**Calculated formation energy and band gap of crystals of space group Cmc2_1 that contain selenium**

This table lists the formation energy and band gap of 9 crystals of space group Cmc2_1 that contain selenium, calculated with r2SCAN in VASP.

```
crystal     formation energy (eV/atom)  band gap (eV)
Mg3Se2S                         −1.535            3.6
Mg2CdSe2S                       −1.271            2.7
Na6ZnSe2S2                      −1.237            2.5
Mg2PbSe2S                       −1.161            2.5
Cs2Se3                          −0.996            1.1
RbKSe3                          −0.959            1.0
Na2Se3                          −0.785            0.8
Cd3SeS2                         −0.781            1.4
Na2Se2S                         −0.770            1.0
```

Crystals with a larger band gap tend to have a lower formation energy. Not every pair fits. The band gap of Cd3SeS2 is larger than that of RbKSe3 (1.4 eV against 1.0 eV), and still the formation energy of Cd3SeS2 is higher (−0.781 eV/atom against −0.959 eV/atom). On average, the formation energy is −1.322 eV/atom for the 3 crystals that contain magnesium and −0.921 eV/atom for the rest. The highest formation energy in the table belongs to Na2Se2S, at −0.770 eV/atom, and the lowest formation energy belongs to Mg3Se2S, at −1.535 eV/atom. Not all of these crystals are necessarily possible to make. Calculations of this kind can't tell, and some of them exist only on paper.